Crystals that contain nickel: calculated mean nearest-neighbour distance and maximum zone-centre phonon frequency without LO shift

For 13 crystals that contain nickel, mean nearest-neighbour distance and maximum zone-centre phonon frequency without LO shift were computed using PET-MAD-S 1.6 in UPET, and the results are collected below.

| crystal | mean nearest-neighbour distance (Å) | max. phonon at Γ, no LO shift (cm⁻¹) |
|---|---|---|
| Rb2NiTe2 (Immm) | 2.9933 | 240.6 |
| HfNiSn (half-Heusler) | 2.6266 | 229.6 |
| MgNi (CsCl type) | 2.6057 | 290.8 |
| NiMo (Pmma) | 2.5842 | 260.5 |
| TaNi2 (I4/mmm) | 2.5749 | 267.7 |
| HfNi2 (cubic Laves) | 2.5653 | 339.5 |
| TiNi (P2_1/m) | 2.5123 | 256.4 |
| CaNi2P2 (I4/mmm) | 2.4098 | 338.0 |
| LaYNi2S6 (P4/mmm) | 2.4020 | 431.3 |
| NiSi (Pmmn) | 2.3262 | 425.3 |
| BeNi (CsCl type) | 2.2385 | 495.7 |
| Na2NiO2 (Immm) | 2.0465 | 621.1 |
| Ni2NF (P-4m2) | 1.8702 | 843.7 |

The maximum zone-centre phonon frequency without LO shift mostly runs against the mean nearest-neighbour distance here, with some exceptions. MgNi and TiNi go against this: MgNi has the larger mean nearest-neighbour distance (2.6057 Å against 2.5123 Å), yet its maximum zone-centre phonon frequency without LO shift is higher, 290.8 cm⁻¹ against 256.4 cm⁻¹. Between Ni2NF (1.8702 Å) and Rb2NiTe2 (2.9933 Å) lies the whole spread of mean nearest-neighbour distance in this table.